### Crystals that contain aluminium: mean nearest-neighbour distance, density of states near the Fermi level and degree of spin polarisation near the Fermi level

Here we look at 9 crystals that contain aluminium. Their mean nearest-neighbour distance, density of states near the Fermi level and degree of spin polarisation near the Fermi level were calculated with PBE, using GPAW, and are given in the table.

| crystal | structure | mean nearest-neighbour distance (Å) | DOS within 0.2 eV of the Fermi level (states/eV per atom) | degree of spin polarisation (%) |
|---|---|---|---|---|
| La2AlRuO6 | C2/m | 2.0298 | 0.460 | 93.5 |
| AlCoCuRh | F-43m | 2.5417 | 1.054 | 76.8 |
| La2AlCoO6 | P4/mmm | 2.0629 | 0.345 | 73.1 |
| Al3FeCo4 | P4/mmm | 2.4637 | 0.388 | 53.7 |
| HfAl3Co4 | Im-3m | 2.5532 | 0.514 | 48.4 |
| AlCoAg | R3m | 2.5453 | 0.669 | 44.4 |
| MnAl | P4/mmm | 2.6188 | 0.537 | 39.3 |
| VAl2 | I4/mmm | 2.6501 | 0.939 | 27.0 |
| MnAlNiAg | P4mm | 2.5700 | 0.540 | 26.0 |

Looking at the degree of spin polarisation near the Fermi level, the two ends are La2AlRuO6 (93.5 %) and MnAlNiAg (26.0 %). When we compare the mean nearest-neighbour distance with the degree of spin polarisation near the Fermi level, we see that a larger mean nearest-neighbour distance usually comes with a lower degree of spin polarisation near the Fermi level. This does not hold for AlCoCuRh and La2AlCoO6, though: the mean nearest-neighbour distance of AlCoCuRh is larger (2.5417 Å compared with 2.0629 Å), yet its degree of spin polarisation near the Fermi level is higher than that of La2AlCoO6 (76.8 % compared with 73.1 %).